### Crystals of space group Cmcm: calculated effective electron mass, electronic permittivity, minimum optical phonon frequency and band gap

The following table summarizes the effective electron mass, electronic permittivity, minimum optical phonon frequency and band gap calculated for 6 crystals of space group Cmcm, where every calculation used PBEsol in Quantum ESPRESSO 7.5.

\begin{tabular}{lrrrr}
\hline
crystal & electron mass (mₑ) & electronic relative permittivity & min. optical phonon at Γ (cm⁻¹) & band gap (eV) \\
\hline
KAgO2 & 1.071 & 4.045 & 83 & 1.06 \\
KAuO2 & 1.196 & 3.595 & 85 & 1.50 \\
BiCN2F & 0.580 & 6.829 & 43 & 1.50 \\
CsCu2I3 & 0.266 & 4.704 & -43 & 1.85 \\
CsKCl2 & 0.427 & 2.533 & 19 & 4.57 \\
CaSO4 & 0.526 & 2.750 & 59 & 6.08 \\
\hline
\end{tabular}

The minimum optical phonon frequency is highest for KAuO2 (85 cm⁻¹) and lowest for CsCu2I3 (-43 cm⁻¹). The effective electron mass and the minimum optical phonon frequency tend to increase together, so that crystals whose effective electron mass is larger mostly show a higher minimum optical phonon frequency. This trend does not hold for every pair, however. Of BiCN2F and CaSO4, BiCN2F has the larger effective electron mass (0.580 mₑ against 0.526 mₑ), yet its minimum optical phonon frequency (43 cm⁻¹) is lower than that of CaSO4 (59 cm⁻¹). A mean minimum optical phonon frequency of 76 cm⁻¹ is found for the 3 crystals that contain oxygen, against 6 cm⁻¹ for the remaining crystals. In the phonon frequencies listed in this table, negative values denote imaginary frequencies, which indicate that the structure is not stable in this form.